# Crystals of space group Pm that contain iodine: calculated lattice parameter a and density

For 6 crystals of space group Pm that contain iodine, we calculated the lattice parameter a and density with optB88-vdW, using SIESTA, and the results are collected in the table below. No calculation is needed for the mean atomic mass, which follows from the formula of each crystal.

| crystal | a (Å) | mean atomic mass (u) | density (g/cm³) |
|---|---|---|---|
| Ti2IBr2Cl3 | 6.30 | 61.10 | 3.699 |
| Ti2I2BrCl3 | 6.37 | 66.97 | 3.809 |
| Ti2I3Cl3 | 6.36 | 72.85 | 3.984 |
| CsGeI2F | 6.04 | 95.67 | 4.457 |
| Au2P3TeI2 | 4.35 | 108.53 | 6.780 |
| Au2PTe3I2 | 4.60 | 132.69 | 7.418 |

As a rule, though not without exceptions, a higher mean atomic mass goes along with a smaller lattice parameter a in this set. The trend does not hold for Ti2I2BrCl3 and Ti2IBr2Cl3. Although the mean atomic mass of Ti2I2BrCl3, 66.97 u, is higher than that of Ti2IBr2Cl3, 61.10 u, its lattice parameter a is larger, at 6.37 Å against 6.30 Å. For the 3 crystals that contain chlorine, the mean lattice parameter a comes to 6.34 Å, against 5.00 Å for all others. It should be kept in mind that the calculations say nothing about whether each of these crystals can actually be made, and some are known only on paper.